Each row is one of 18 elemental crystals. The columns hold the longitudinal speed of sound, density, elastic constant C11 and mean nearest-neighbour distance. We calculated them in SevenNet with SevenNet-l3i5.

```
crystal  structure  longitudinal speed of sound (km/s)  density (g/cm³)  C11 (GPa)  mean nearest-neighbour distance (Å)
Th             fcc                                 2.7           11.997         82                               3.5679
Sn          I4/mmm                                 2.6            7.012         44                               3.3291
Sc             hcp                                 5.8            3.020         95                               3.2265
Te           Pm-3m                                 2.9            6.485         74                               3.1969
Ag             fcc                                 3.5            9.913        111                               2.9454
Sn         diamond                                 2.5            5.353         35                               2.8812
Ta             bcc                                 3.7           16.396        235                               2.8767
Se           Pm-3m                                 3.9            5.800         99                               2.8277
Al             hcp                                 6.0            2.718        116                               2.8263
Pd             fcc                                 4.6           11.429        204                               2.7964
W              bcc                                 4.8           18.826        456                               2.7618
Mo             bcc                                 5.6            9.990        376                               2.7465
As           Pm-3m                                 4.8            6.136        224                               2.7268
Tc             hcp                                 5.7           11.137        361                               2.7260
Ni             fcc                                 6.1            8.998        283                               2.4835
Cr             bcc                                 7.1            7.437        343                               2.4707
Fe             fcc                                 5.0            8.701        139                               2.4702
Be             hcp                                10.7            1.884        227                               2.2266
```

- The longitudinal speed of sound spans a range from 2.5 km/s for Sn (diamond) to 10.7 km/s for Be.
- In most cases a larger mean nearest-neighbour distance goes with a lower longitudinal speed of sound.
- Compare Sc with Pd. The mean nearest-neighbour distance is 3.2265 Å for Sc and 2.7964 Å for Pd. By the tendency, you would expect the opposite of what we find: the longitudinal speed of sound of Sc is higher, 5.8 km/s against 4.6 km/s.
- Al against As breaks the tendency too. The mean nearest-neighbour distance is 2.8263 Å for Al and 2.7268 Å for As, so Al has the larger mean nearest-neighbour distance. Even so, Al has the higher longitudinal speed of sound, with 6.0 km/s against 4.8 km/s.